## Computed band gap and volume per atom for crystals of four elements

Listed below are the band gap and volume per atom of 15 crystals of four elements, as calculated with PBEsol using SIESTA.

\begin{tabular}{lrr}
\hline
crystal & band gap (eV) & volume per atom (Å³) \\
\hline
NiCuPdSb (Pmmm) & 0.0 & 14.273 \\
ScPb2BiO6 (P4/mmm) & 0.0 & 14.494 \\
LaAl2FeO6 (Fm-3m) & 0.0 & 10.192 \\
HfNbV2N4 (P3m1) & 0.0 & 9.727 \\
SnGeSiC (Pmm2) & 0.0 & 18.294 \\
Al2B3P4N (Cm) & 0.0 & 15.594 \\
LiAlAuPb (F-43m) & 0.0 & 20.134 \\
Li4MgGeO4 (C2/m) & 0.2 & 9.492 \\
SrTiAl2O6 (P4/mmm) & 0.4 & 9.865 \\
Cd2GeSnO6 (R3) & 0.6 & 11.621 \\
Ba2ScNbO6 (Pmm2) & 0.9 & 13.862 \\
LuGa2InO6 (P-3m1) & 1.6 & 11.921 \\
MgZn2CdS4 (Pm) & 2.1 & 21.343 \\
NaSeCN (R3m) & 3.1 & 21.537 \\
NaCNO (R3m) & 4.4 & 14.143 \\
\hline
\end{tabular}

The volume per atom does not follow the band gap in any clear way for these crystals. Averaged over the 3 crystals that contain carbon, the band gap is 2.5 eV. For the other crystals, the average is 0.5 eV.